For 13 point defects in crystals that contain antimony, the distance to the site's neighbours and change in volume per atom were calculated with r2SCAN using the unnamed plane-wave code, and the results are collected in the following table.

```
crystal,crystal structure,defect,mean distance to neighbours (Å),change in volume (%)
BaSrCa2Sb2O,I4mm,"S-doped, cell of 35 atoms",2.7161,3.00
Ga3In2Sb5,R3m,"Ge-doped, cell of 30 atoms",2.6969,-0.64
Al8SbAs7,C2,7.14% Sn,2.6320,1.80
GaB2Sb2As,P3m1,"Si-doped, cell of 24 atoms",2.5246,4.03
BaZnPdSb2,P4/nmm,"Bi-doped, cell of 30 atoms",2.8288,0.63
La4BiSb,I4mm,"As-doped, cell of 30 atoms",3.2989,-1.22
Sb,R-3m,6.25% Au,2.9739,-5.82
Al5Ga2Sb2As5,R3m,"Sn-doped, cell of 42 atoms",2.7525,1.59
Zr3Ni3Sb4,I-43d,"Cu-doped, cell of 40 atoms",2.7044,0.41
Al2In2SbAs3,Pmm2,"Se-doped, cell of 32 atoms",2.6724,1.04
GaIn2Sb3,Imm2,"Te-doped, cell of 30 atoms",2.8901,1.64
BSb,zinc blende,"Si-doped, cell of 32 atoms",2.5218,2.75
GaIn3SbP3,R3m,"Sn-doped, cell of 32 atoms",2.6642,2.04
```

In these crystals, a larger change in volume per atom generally goes along with a smaller distance to the site's neighbours. Comparing Te-doped GaIn2Sb3 with Ge-doped Ga3In2Sb5 shows a departure from the tendency: Te-doped GaIn2Sb3 has the larger change in volume per atom (1.64 % versus -0.64 %) but the larger distance to the site's neighbours (2.8901 Å versus 2.6969 Å). Likewise, S-doped BaSrCa2Sb2O does not follow the tendency when set beside Al8SbAs7 with 7.14% Sn. Its change in volume per atom of 3.00 % is larger than the 1.80 % of Al8SbAs7 with 7.14% Sn, while its distance to the site's neighbours, at 2.7161 Å, is larger than the 2.6320 Å of Al8SbAs7 with 7.14% Sn. The two ends of the range in change in volume per atom are marked by Si-doped GaB2Sb2As, with 4.03 %, and by Sb with 6.25% Au, with -5.82 %.